Point defects in crystals that contain tellurium: calculated maximum gap near the Fermi level and maximum atomic spin moment

The maximum gap near the Fermi level and maximum atomic spin moment of 6 point defects in crystals that contain tellurium were determined by r2SCANh calculations in VASP 6.6.1 and are presented below. The geometries used here were obtained from an earlier relaxation with PBEsol.

```
crystal,crystal structure,defect,max. gap near the Fermi level (eV),max. spin moment of an atom (μB)
MgHgTeSe,P3m1,"O interstitial, cell of 37 atoms",0.77,0.001
ScAlTeC,R3m,"Sc vacancy, cell of 27 atoms",1.35,0.329
V2NiTe2O10,P-1,"O vacancy (next to 1 Ni and 2 Te), cell of 29 atoms",1.38,1.687
MgZnTe2,P3m1,"11.1% In, −0.8% biaxial strain in the (0001) plane",1.41,0.226
MgCdTe2,P3m1,"Mg vacancy, cell of 35 atoms",1.87,0.176
Y2TeO6,R-3,"H interstitial, cell of 37 atoms",2.28,0.219
```

Among the crystals considered, the O vacancy in V2NiTe2O10 has the largest maximum atomic spin moment (1.687 μB), while the O interstitial in MgHgTeSe has the smallest (0.001 μB). The present results reveal no clear association between maximum gap near the Fermi level and maximum atomic spin moment.